The following table holds results for 14 crystals of space group I-42d, namely their band gap and effective electron mass. These were computed with GLLB-SC in GPAW 26.7.0. Before these calculations, the structures had been relaxed with a different method, HSE06. The mean atomic mass in the table is not a result of the calculations. It follows directly from the chemical formula.

| crystal | band gap (eV) | electron mass (mₑ) | mean atomic mass (u) |
|---|---|---|---|
| CdSiSb2 | 0.613 | 0.038 | 96 |
| MgGeSb2 | 0.904 | 0.070 | 85 |
| GaCuTe2 | 0.949 | 0.066 | 97 |
| MgPbP2 | 1.268 | 0.125 | 73 |
| CdSiAs2 | 1.319 | 0.073 | 73 |
| MgGeAs2 | 1.630 | 0.110 | 62 |
| ZnSnP2 | 1.650 | 0.096 | 62 |
| Ga2SiSe | 1.863 | 0.198 | 62 |
| GaCuS2 | 2.184 | 0.182 | 49 |
| CdSiP2 | 2.370 | 0.364 | 51 |
| AlCuTe2 | 2.420 | 0.134 | 86 |
| AlAgS2 | 3.768 | 0.253 | 50 |
| GeS2 | 4.358 | 0.963 | 46 |
| SiO2 | 10.298 | 0.601 | 20 |

In this table, a larger effective electron mass mostly goes along with a larger band gap. This does not hold for MgPbP2 and ZnSnP2. Although MgPbP2 has the larger effective electron mass of the two (0.125 mₑ against 0.096 mₑ), its band gap is smaller, at 1.268 eV against 1.650 eV.

In the series CdSiP2 0.364 mₑ, CdSiAs2 0.073 mₑ, CdSiSb2 0.038 mₑ, only one element changes, moving down a group of the periodic table, and the effective electron mass falls at each step. If only the 3 crystals that contain sulfur are considered, the mean effective electron mass is 0.466 mₑ. The remaining crystals give a mean of 0.170 mₑ.